The table lists the volume per atom and band gap of 18 crystals that contain aluminium, calculated with PW91 in SIESTA. The mean atomic masses were not computed but derived from the formulas.

```
crystal            volume per atom (Å³)  band gap (eV)  mean atomic mass (u)
AlN (wurtzite)                    10.69          4.164                 20.49
AlN (zinc blende)                 10.72          3.334                 20.49
Sc2AlN3 (P-3m1)                   10.53          0.422                 26.49
Al2GaN3 (P6_3mc)                  11.08          3.087                 27.62
AlP2 (P6/mmm)                     16.16          0.000                 29.64
AlCuO2 (P6_3/mmc)                 10.26          1.844                 30.63
ScAl2InN4 (Pm)                    12.99          2.252                 33.72
Ti2AlN (P6_3/mmc)                 13.35          0.000                 34.18
Al4Ga3As2N5 (R3m)                 14.05          0.000                 38.36
Al3CoCu (P3m1)                    14.38          0.000                 40.69
NbAl3 (I4/mmm)                    16.07          0.000                 43.46
Sr3AlN3 (P6_3/m)                  19.50          0.543                 47.41
AlGaIn2N4 (I-4)                   13.60          0.936                 47.80
Al7Sb4P3 (R3m)                    26.31          0.380                 54.92
Al2CuAg (Imm2)                    15.42          0.000                 56.34
AlBiO3 (R3c)                      11.40          2.630                 56.79
AlRh (CsCl type)                  13.66          0.000                 64.95
Al2InSb2As (P3m1)                 30.17          0.000                 81.20
```

Most crystals with a larger volume per atom have a smaller band gap, with some exceptions. Compare Sr3AlN3 and Ti2AlN. With 19.50 Å³, the volume per atom of Sr3AlN3 is larger than the 13.35 Å³ of Ti2AlN, yet its band gap, 0.543 eV, is larger than 0.000 eV. The tendency likewise fails for Al7Sb4P3 and Al4Ga3As2N5. With 26.31 Å³ against 14.05 Å³, Al7Sb4P3 has the larger volume per atom, while its band gap (0.380 eV) is larger than that of Al4Ga3As2N5 (0.000 eV).